# Calculated density and lattice parameter a of crystals of space group Imm2 that contain phosphorus

The table below lists the calculated density and lattice parameter a of 6 crystals of space group Imm2 that contain phosphorus. All values were obtained with SevenNet-l3i5+D3(BJ) in SevenNet 0.13.0.

| crystal | density (g/cm³) | a (Å) |
|---|---|---|
| Ga5SbAs2P2 | 4.99 | 4.00 |
| TaNbP2 | 8.97 | 3.33 |
| In7As3P3N | 5.40 | 4.14 |
| B5SbAs2P2 | 4.81 | 3.36 |
| Al2GaP3 | 2.97 | 3.85 |
| Al5SbAs2P2 | 3.40 | 4.00 |

At the upper end of the lattice parameter a column stands In7As3P3N with 4.14 Å. At the lower end stands TaNbP2 with 3.33 Å. Comparing the lattice parameter a with the density across the table reveals no consistent pattern. The lattice parameter a is almost equal for TaNbP2 (3.33 Å) and B5SbAs2P2 (3.36 Å), whereas the density is 8.97 g/cm³ for the former and 4.81 g/cm³ for the latter.